Below are the Young's modulus, mean nearest-neighbour distance, longitudinal speed of sound and density for 14 crystals of two elements, calculated with PBEsol as implemented in Quantum ESPRESSO.

| crystal | structure | Young's modulus (GPa) | mean nearest-neighbour distance (Å) | longitudinal speed of sound (km/s) | density (g/cm³) |
|---|---|---|---|---|---|
| WO3 | ReO3 type | 335.4 | 1.904 | 7.81 | 6.973 |
| AgIr3 | Cu3Au type | 314.4 | 2.743 | 4.85 | 19.462 |
| Au3Rh | Cu3Au type | 94.8 | 2.832 | 3.68 | 17.934 |
| LiBr | wurtzite | 16.6 | 2.514 | 3.13 | 2.945 |
| BaPd5 | P6/mmm | 131.2 | 2.765 | 4.38 | 9.847 |
| NaZn2 | P6/mmm | 57.1 | 2.741 | 3.80 | 4.783 |
| VRu | Imma | 308.2 | 2.517 | 6.66 | 9.648 |
| TiPt3 | Cu3Au type | 327.9 | 2.754 | 4.96 | 17.788 |
| ZrOs2 | P6_3/mmc | 263.5 | 2.696 | 5.11 | 15.864 |
| WS2 | Fd-3m | 145.5 | 2.414 | 4.52 | 8.180 |
| Ag3Pb | Cu3Au type | 56.1 | 3.005 | 3.17 | 11.483 |
| NiRu | P4/mmm | 348.2 | 2.562 | 6.48 | 11.138 |
| Cd2C | antifluorite | 100.1 | 2.508 | 4.30 | 8.100 |
| ZrAl | P4/mmm | 150.6 | 2.966 | 6.02 | 5.237 |

The Young's modulus spans from 16.6 GPa for LiBr up to 348.2 GPa for NiRu. On the whole, a higher longitudinal speed of sound goes along with a higher Young's modulus in this set. The trend breaks for ZrAl relative to AgIr3, where a higher longitudinal speed of sound (6.02 km/s rather than 4.85 km/s) comes with a Young's modulus that is lower, namely 150.6 GPa rather than 314.4 GPa.